Using the unnamed code at the PBEsol level, I obtained the basal-plane product of resistivity and mean free path and phonon-limited resistivity at 300 K for 14 crystals that contain aluminium, as tabulated below.

\begin{tabular}{lrrr}
\hline
crystal & structure & basal-plane product of resistivity and mean free path (×10⁻¹⁶ Ω m²) & resistivity from phonons at 300 K (μΩ cm) \\
\hline
TaAl5 & R32 & 23.805 & 13.19 \\
NbAl & I4\_1/amd & 18.417 & 23.98 \\
Al3Ru2 & I4/mmm & 13.614 & 8.77 \\
Ti2Al & P6\_3/mmc & 13.567 & 54.06 \\
TiAl2Ag & P-6m2 & 13.230 & 23.25 \\
LaAl2Ge2 & P-3m1 & 13.042 & 21.72 \\
Ti2AlC & R-3m & 12.883 & 15.54 \\
SrAl2Ga2 & P-3m1 & 12.492 & 26.45 \\
Al2Pt & CdI2 type & 11.770 & 8.22 \\
AlRu & P3m1 & 10.659 & 32.75 \\
TiAl3Ni2 & P4/mmm & 9.994 & 15.05 \\
Nb2AlC & R3m & 9.407 & 16.10 \\
AlCu5 & P-62m & 8.888 & 3.51 \\
Zr2TiAl & P4/mmm & 7.768 & 51.50 \\
\hline
\end{tabular}

Of all entries, Ti2Al has the highest phonon-limited resistivity at 300 K (54.06 μΩ cm) and AlCu5 the lowest (3.51 μΩ cm). Within this table, the phonon-limited resistivity at 300 K and the basal-plane product of resistivity and mean free path appear to be unrelated. The mean phonon-limited resistivity at 300 K is 31.88 μΩ cm for the 5 crystals that contain titanium and 17.19 μΩ cm for those that do not.